With Quantum ESPRESSO, the bulk modulus and Drude plasma energy were computed at the PBEsol level for 6 crystals that contain strontium, which are collected in the following table.

```
crystal   structure  bulk modulus (GPa)  Drude plasma energy (eV)
Sr2N           R-3m               27.54                       2.5
SrSi           Cmcm               47.23                       2.6
SrAl4        I4/mmm               57.21                       4.4
SrSi2          R-3m               60.32                       2.3
SrAl2Si2      P-3m1               62.40                       2.1
SrRh2P2      I4/mmm               95.10                       4.4
```

Averaged over the 3 crystals that contain silicon, the Drude plasma energy is 2.3 eV. For the other crystals the average is 3.8 eV. In this table, the bulk modulus does not follow the Drude plasma energy in any clear way.